Calculated data: density and formation energy of 19 crystals of three elements. Method: SOGGA. Program: VASP 6.6.1. Mean atomic mass comes from the formula alone, not from the calculations.

\begin{tabular}{lrrrr}
\hline
crystal & structure & density (g/cm³) & mean atomic mass (u) & formation energy (eV/atom) \\
\hline
Pd5Pt3W4 & C2 & 17.6 & 154.4 & -0.2395 \\
V2Ir3Ru3 & R-3m & 15.3 & 122.7 & -0.3158 \\
Pd5Pt3Mo4 & C2 & 14.3 & 125.1 & -0.2611 \\
Ta3MoC4 & Pmmm & 13.3 & 85.9 & -0.4786 \\
V4Pd5Pt3 & C2 & 13.2 & 110.1 & -0.4281 \\
Lu4Se3S & Pm-3m & 9.8 & 121.1 & -1.6736 \\
NbCu6Mo & P4/mmm & 9.4 & 71.3 & 0.2116 \\
Mn3Al2Re & Amm2 & 9.4 & 67.5 & -0.2608 \\
TiCo2Sn & Heusler & 8.8 & 71.1 & -0.4638 \\
Nb4CN2 & I-4m2 & 8.3 & 58.8 & -1.0149 \\
MgBi2O6 & P4\_2/mnm & 7.8 & 59.8 & -1.3202 \\
MgBi2O6 & Cmmm & 7.7 & 59.8 & -1.2690 \\
AlIn3Se4 & Pm-3m & 6.2 & 85.9 & -0.3727 \\
Ga3AsN2 & Cmc2\_1 & 6.1 & 52.0 & -0.3600 \\
BaMo2O6 & P-31m & 5.2 & 47.2 & -2.2351 \\
YVO4 & I4\_1/a & 4.9 & 34.0 & -3.0349 \\
NaGaSe2 & I-42d & 4.1 & 62.7 & -0.7834 \\
MgBe3Se4 & P-43m & 4.0 & 45.9 & -0.7710 \\
MgCN2 & R-3m & 2.5 & 16.1 & -0.6501 \\
\hline
\end{tabular}

Density ranges from 2.5 g/cm³ for MgCN2 to 17.6 g/cm³ for Pd5Pt3W4. There is a tendency here. Crystals with a higher mean atomic mass usually have a higher density.

AlIn3Se4 goes against this: its mean atomic mass is higher than that of Mn3Al2Re (85.9 u against 67.5 u), yet its density is lower (6.2 g/cm³ against 9.4 g/cm³). AlIn3Se4 is less dense than Mn3Al2Re although its atoms are heavier. The reason is that they take up more room: 23.125 Å³ per atom against 11.973 Å³. A further case runs against the trend. NaGaSe2 has a higher mean atomic mass than Nb4CN2 (62.7 u and 58.8 u). Even so, the density of NaGaSe2 is lower than that of Nb4CN2 (4.1 g/cm³ and 8.3 g/cm³). NaGaSe2: heavier atoms than Nb4CN2, yet less dense. Cause: volume per atom 25.577 Å³ against 11.801 Å³. Mean density: 15.0 g/cm³ for the 3 crystals that contain palladium, 7.7 g/cm³ for the rest.